Below are 6 point defects in crystals that contain rhodium. Their change in volume per atom and density of states near the Fermi level were computed at the PBE level with the unnamed code.

```
crystal,crystal structure,defect,change in volume (%),DOS within 0.4 eV of the Fermi level (states/eV per atom)
LiRh2Si2,P4/mbm,"Sb-doped, cell of 30 atoms",2.934,0.31
CoRh,R-3m,"Au-doped, cell of 32 atoms",0.968,1.36
RhRu3,P-6m2,"8.33% Au, −0.5% biaxial strain in the (0001) plane",0.929,1.15
RhRu5,Pmm2,12.5% Ag,0.485,0.94
Li2Ga4PtRh,R-3m,"14.3% Pd, +2% biaxial strain in the (0001) plane",0.172,0.33
Al6CoRh3Ru2,Pmmm,8.33% Fe,-0.299,0.36
```

We look for a trend between the change in volume per atom and the density of states near the Fermi level. This table shows none.